Substitution energy and maximum gap near the Fermi level for a set of fluorine-doped crystals

Calculations with PBEsol in GPAW 26.7.0 gave the substitution energy and maximum gap near the Fermi level of the 16 fluorine-doped crystals in this table.

```
crystal     crystal structure                                                              defect  substitution energy (eV)  max. gap near the Fermi level (eV)
GeO2                     Pnnm    F-doped, −1% biaxial strain in the (100) plane, cell of 24 atoms                       1.2                                1.40
Cd2SeS                    R3m                                           F-doped, cell of 28 atoms                      -0.5                                0.40
AlAgO2               P6_3/mmc                                           F-doped, cell of 32 atoms                       0.7                                1.08
La2O3                    C2/m  F-doped, −1% biaxial strain in the (11-20) plane, cell of 30 atoms                       0.6                                3.43
Rb4HCl3                P4/mmm                                           F-doped, cell of 32 atoms                      -1.1                                3.13
NiO                      R-3m                                           F-doped, cell of 28 atoms                       0.5                                0.63
ZrO2                 P4_2/mnm                                           F-doped, cell of 24 atoms                       1.0                                3.72
C                     diamond                                           F-doped, cell of 32 atoms                       6.9                                1.32
TiO2                 P4_2/mnm  F-doped, −1.2% biaxial strain in the (001) plane, cell of 24 atoms                      -0.4                                2.16
SnO2                   rutile    F-doped, +2% biaxial strain in the (001) plane, cell of 24 atoms                      -0.1                                0.45
Mg2ZnO3                 P-3m1   F-doped, +3% biaxial strain in the (0001) plane, cell of 24 atoms                       1.1                                2.32
Mg3CdO4                P4/mmm    F-doped, −1% biaxial strain in the (001) plane, cell of 32 atoms                       1.1                                0.62
Ba3SrNb2O9              P-3m1                                           F-doped, cell of 30 atoms                       0.2                                2.95
Ge2N2O                 Cmc2_1                                           F-doped, cell of 30 atoms                       1.4                                2.27
SrTiO3                 P4/mbm                                           F-doped, cell of 30 atoms                      -0.4                                2.00
BaSrTi2O6                 R3m                                           F-doped, cell of 30 atoms                      -0.7                                1.96
```

The largest maximum gap near the Fermi level belongs to F-doped ZrO2, at 3.72 eV, and the smallest maximum gap near the Fermi level to F-doped Cd2SeS, at 0.40 eV. Here the maximum gap near the Fermi level does not follow the substitution energy in any clear pattern.

Defect energies here are for neutral defects, with atoms exchanged with the pure elements.